Table of density, elastic constant C12 and elastic constant C44 for crystals of space group R-3m

We computed the density, elastic constant C12 and elastic constant C44 of 10 crystals of space group R-3m with PET-OMAD-S in UPET. The values are listed below.

```
crystal     density (g/cm³)  C12 (GPa)  C44 (GPa)
KN3                     1.7        7.7          1
LiYTe2                  5.3       12.3         19
Bi                     10.1       24.4         17
NaBiS2                  5.2       26.0         27
CaPbS2                  5.3       29.9         46
Ni3Pb2Se2               9.7       47.9         34
Sc4ZnGa2Ru              5.8       66.5         34
Cu5Pt3                 14.5      139.4         57
Ti3Nb2N5                6.8      157.3        194
Ta3Al3N8                8.1      173.2         93
```

In most cases, a higher elastic constant C12 goes together with a higher elastic constant C44. Sc4ZnGa2Ru is an exception to this trend: its elastic constant C12 is higher than that of CaPbS2 (66.5 GPa against 29.9 GPa), yet its elastic constant C44 is lower (34 GPa against 46 GPa). The elastic constant C44 ranges from 1 GPa for KN3 to 194 GPa for Ti3Nb2N5. If the table is split into the 3 crystals that contain nitrogen and the others, the mean elastic constant C44 is 96 GPa for the first group and 33 GPa for the second.